We calculated the band gap, electron affinity, mean nearest-neighbour distance and surface energy of 16 films with (010) faces with PBEsol in the unnamed plane-wave code and give the results in the table.

| crystal | crystal structure | film | band gap (eV) | electron affinity (eV) | mean nearest-neighbour distance (Å) | surface energy (J/m²) |
|---|---|---|---|---|---|---|
| ScAlN2(010) | Pna2_1 | 3.4 Å | 2.010 | 2.3 | 1.853 | 1.7 |
| CsCN(010) | Amm2 | 14.4 Å | 4.169 | 1.5 | 1.853 | 0.1 |
| Mg4ZnO5(010) | Immm | 6.3 Å | 2.684 | 2.3 | 2.097 | 1.0 |
| In2O3(010) | Pbcn | 8.3 Å | 0.415 | 6.0 | 2.104 | 1.4 |
| Sc3GaIn2N6(010) | C2/m | 9.6 Å | 0.689 | 3.5 | 2.113 | 2.0 |
| Ga5InP6(010) | Cm | 11.7 Å | 0.973 | 4.4 | 2.352 | 0.8 |
| AlGa3As2P2(010) | Cm | 5.9 Å | 0.251 | 5.0 | 2.369 | 0.9 |
| Mg5Se2S3(010) | Cm | 6.1 Å | 2.776 | 3.2 | 2.415 | 0.6 |
| GaIn3P4(010) | Cm | 8.2 Å | 1.251 | 4.0 | 2.434 | 0.7 |
| InAgS2(010) | Pna2_1 | 16.3 Å | 0.851 | 4.9 | 2.457 | 0.4 |
| AlIn4Sb2P3(010) | R3m | 4.3 Å | 1.575 | 3.7 | 2.500 | 0.5 |
| Ga3In3Sb2As4(010) | Cm | 12.8 Å | 0.505 | 4.1 | 2.535 | 0.6 |
| GaIn3As4(010) | Cm | 6.3 Å | 0.324 | 4.6 | 2.542 | 0.6 |
| InCdAgSe3(010) | Cm | 8.5 Å | 1.088 | 4.4 | 2.562 | 0.3 |
| Mg2Zn3Te5(010) | R3m | 4.4 Å | 2.637 | 3.0 | 2.604 | 0.3 |
| Ge3Sn3Te3SeS2(010) | Cm | 18.6 Å | 0.503 | 4.1 | 2.666 | 0.3 |

Sorting by band gap roughly sorts by electron affinity as well, but in the opposite direction. This does not hold for InAgS2(010) against Ge3Sn3Te3SeS2(010). With 0.851 eV its band gap is larger than the 0.503 eV of Ge3Sn3Te3SeS2(010), but its electron affinity is larger: 4.9 eV compared with 4.1 eV.